Table of defect formation energy and gap between filled and empty levels for point defects in crystals that contain carbon

This table collects the calculated defect formation energy and gap between filled and empty levels of 15 point defects in crystals that contain carbon. All values come from r2SCAN calculations carried out in GPAW.

```
crystal,crystal structure,defect,defect formation energy (eV),gap between filled and empty levels (eV)
Hf2Si3C5,P3m1,"Hf vacancy (site 1 of 2), cell of 29 atoms",8.184,0.000
Y6AlGaC2,Fm-3m,"Ga-on-Y antisite, cell of 30 atoms",2.056,0.000
Si6GeC5,P31m,"C vacancy (site 1 of 2), cell of 35 atoms",4.396,0.000
Si5C3,P-43m,"C-on-Si antisite (next to 4 Si), cell of 32 atoms",-3.363,0.000
Si7Ge2C3,Cm,"Ge-on-C antisite (site 1 of 3), cell of 36 atoms",-0.958,0.000
Si5SnC6,Cm,"Si vacancy (site 1 of 5), cell of 35 atoms",7.434,0.025
SiC,C2/m,"Si vacancy (4-fold site), cell of 47 atoms",2.367,0.083
HfTi2Si3C6,P31m,"Si vacancy, cell of 35 atoms",7.257,0.190
Si5PbC6,Pm,"Si-on-C antisite (site 3 of 6), cell of 24 atoms",4.095,0.398
Si7SnC8,Pm,"Si vacancy (site 4 of 7), cell of 31 atoms",7.067,0.448
GeC,P6_3mc,"Ge-on-C antisite (site 1 of 2), cell of 32 atoms",2.804,1.220
TiSiC2,P3m1,"Ti-on-Si antisite (site 1 of 2), cell of 32 atoms",0.233,1.264
TiSi4C5,Cm,"C-on-Si antisite (site 4 of 4), cell of 30 atoms",4.013,1.614
BaC2S2N2,C2/c,"C vacancy, cell of 27 atoms",1.981,1.774
Si2C3,I-4m2,"He interstitial, cell of 51 atoms",3.403,1.850
```

No clear pattern links the defect formation energy to the gap between filled and empty levels in these data. Each defect is neutral. Its energy is given for exchange of atoms with the pure elements.